# The electron affinity, minimum direct gap and ionisation energy of films that contain indium

Here are 12 films that contain indium, each with its electron affinity, minimum direct gap and ionisation energy as calculated using HSE06 in VASP 6.6.1. Before any of these values were calculated, the structures were relaxed using r2SCAN.

<table>
<tr><th>crystal</th><th>crystal structure</th><th>film</th><th>electron affinity (eV)</th><th>minimum direct gap (eV)</th><th>ionisation energy (eV)</th></tr>
<tr><td>Al2InSb3(100)</td><td>I-4m2</td><td>6.7 Å</td><td>4.550</td><td>1.12</td><td>5.2</td></tr>
<tr><td>In5Sb3As2(11-20)</td><td>R3m</td><td>6.7 Å</td><td>4.236</td><td>1.12</td><td>5.1</td></tr>
<tr><td>GaInP2(11-20)</td><td>P3m1</td><td>6.0 Å</td><td>4.154</td><td>2.11</td><td>5.9</td></tr>
<tr><td>In5AsP3N(010)</td><td>Imm2</td><td>4.1 Å</td><td>4.126</td><td>1.24</td><td>5.4</td></tr>
<tr><td>InAs(110)</td><td>zinc blende</td><td>12.9 Å</td><td>4.030</td><td>1.20</td><td>5.2</td></tr>
<tr><td>In2AgAsSe2(100)</td><td>I-4m2</td><td>4.3 Å</td><td>3.984</td><td>1.13</td><td>5.1</td></tr>
<tr><td>InCd2CuS4(100)</td><td>I-42m</td><td>14.1 Å</td><td>3.876</td><td>1.87</td><td>5.6</td></tr>
<tr><td>In4CdP4Se(11-20)</td><td>R3m</td><td>8.4 Å</td><td>3.808</td><td>1.92</td><td>5.7</td></tr>
<tr><td>InSb(110)</td><td>zinc blende</td><td>13.8 Å</td><td>3.793</td><td>1.10</td><td>4.9</td></tr>
<tr><td>GaInSb2(100)</td><td>Pmn2_1</td><td>8.9 Å</td><td>3.699</td><td>1.46</td><td>5.0</td></tr>
<tr><td>ScInN2(110)</td><td>P4/mmm</td><td>4.6 Å</td><td>3.455</td><td>1.40</td><td>4.1</td></tr>
<tr><td>In2AsP(001)</td><td>P2_13</td><td>3.7 Å</td><td>3.353</td><td>2.67</td><td>5.8</td></tr>
</table>

The minimum direct gap spans the range from 1.10 eV for InSb(110) to 2.67 eV for In2AsP(001). As a loose trend, the ionisation energy is higher in those crystals whose minimum direct gap is larger. The comparison of ScInN2(110) with Al2InSb3(100) goes against the trend. With 1.40 eV to 1.12 eV, ScInN2(110) has the larger minimum direct gap, but with 4.1 eV to 5.2 eV, its ionisation energy is the lower of the two. Another pair that goes against the trend is GaInSb2(100) and InAs(110). Although GaInSb2(100) has a larger minimum direct gap (1.46 eV, against 1.20 eV for InAs(110)), its ionisation energy is lower: 5.0 eV as opposed to 5.2 eV.